**Crystals that contain iridium: elastic constant C44 and Young's modulus**

Calculations with PET-OMAD-S in UPET 0.3.1 supplied the elastic constant C44 and Young's modulus for the 8 crystals that contain iridium listed here.

```
crystal     structure  C44 (GPa)  Young's modulus (GPa)
IrSbSe          P2_13         66                 193.20
CaIr2     cubic Laves         74                 174.98
IrAsSe          P2_13         87                 246.91
GaIr2Pb         P-6m2         87                  92.52
HfInIrRu        F-43m        116                 263.57
TiIr3      Cu3Au type        230                 453.87
TaIr3      Cu3Au type        249                 508.47
IrRu           P4/mmm        286                 613.86
```

Among these crystals, IrRu has the highest Young's modulus, at 613.86 GPa, and GaIr2Pb the lowest, at 92.52 GPa. As a rule, though not without exceptions, the Young's modulus rises with the elastic constant C44. The tendency does not hold everywhere. For GaIr2Pb, the elastic constant C44 is 87 GPa, above the 66 GPa of IrSbSe, but the Young's modulus of GaIr2Pb, 92.52 GPa, is lower than that of IrSbSe, 193.20 GPa.